Crystals of space group P4/mmm: volume per atom and density

These 8 crystals of space group P4/mmm are listed with their volume per atom and density, which we calculated with r2SCAN+rVV10 in the unnamed code. Mean atomic mass is read off the composition, so it is not a result of the runs.

```
crystal  volume per atom (Å³)  density (g/cm³)  mean atomic mass (u)
CaSiH6                    7.1             2.18                  9.28
YBeCl5                   21.6             3.03                 39.31
SrSiH6                    7.9             3.21                 15.22
CsAsH4                   13.6             4.33                 35.31
GeSnH6                    8.1             5.07                 24.67
Ba2HfO4                  20.2             6.08                 73.88
RhAsBr6                  22.4             6.08                 82.16
LaTlS2                   26.7             6.33                101.85
```

The density spans from CaSiH6, at 2.18 g/cm³, to LaTlS2, at 6.33 g/cm³. Sort by density and the mean atomic mass mostly climbs along, though a few crystals step out of line. Take GeSnH6 and YBeCl5: the density is higher for GeSnH6 (5.07 g/cm³ against 3.03 g/cm³), but the mean atomic mass is lower (24.67 u against 39.31 u). The volume per atom decides it here. For YBeCl5 it is 21.6 Å³, for GeSnH6 only 8.1 Å³. Since density is the mean atomic mass divided by that volume, YBeCl5 ends up less dense even though its atoms are heavier. For the 4 crystals that contain hydrogen, the mean density comes to 3.70 g/cm³. The others average 5.38 g/cm³.